The table below lists the volume per atom and density of 12 crystals of three elements, which we calculate with PBE in CP2K 2026.2. We take the mean atomic mass from the formula, not from the calculations.

```
crystal           structure  volume per atom (Å³)  mean atomic mass (u)  density (g/cm³)
VPt2Si               P2_1/m                14.973                117.30           13.009
YNiSb          half-Heusler                21.623                 89.79            6.895
SnPbO2                  R3m                19.507                 89.48            7.617
GaAlSb2               F-43m                30.407                 85.06            4.645
Ga2BAs3               I-4m2                20.313                 62.50            5.109
Ti3Al11W2              P4mm                15.514                 50.51            5.406
CrRe2O9              P4/mmm                12.915                 47.37            6.090
Ti2GeC             P6_3/mmc                13.506                 45.09            5.544
Al4NiRu                R-3m                16.166                 44.62            4.583
ZrCr2N3              I4/mmm                10.304                 39.54            6.372
KZnF3      cubic perovskite                14.177                 32.29            3.783
MgAl3B8                Pmmm                 8.732                 15.98            3.038
```

The table places GaAlSb2 at one end of the volume per atom range, with 30.407 Å³, and MgAl3B8 at the other, with 8.732 Å³. In most cases, a higher mean atomic mass goes together with a larger volume per atom. The tendency does not hold for VPt2Si and Ga2BAs3. With 117.30 u against 62.50 u, VPt2Si has the higher mean atomic mass, yet its volume per atom (14.973 Å³) is smaller than that of Ga2BAs3 (20.313 Å³).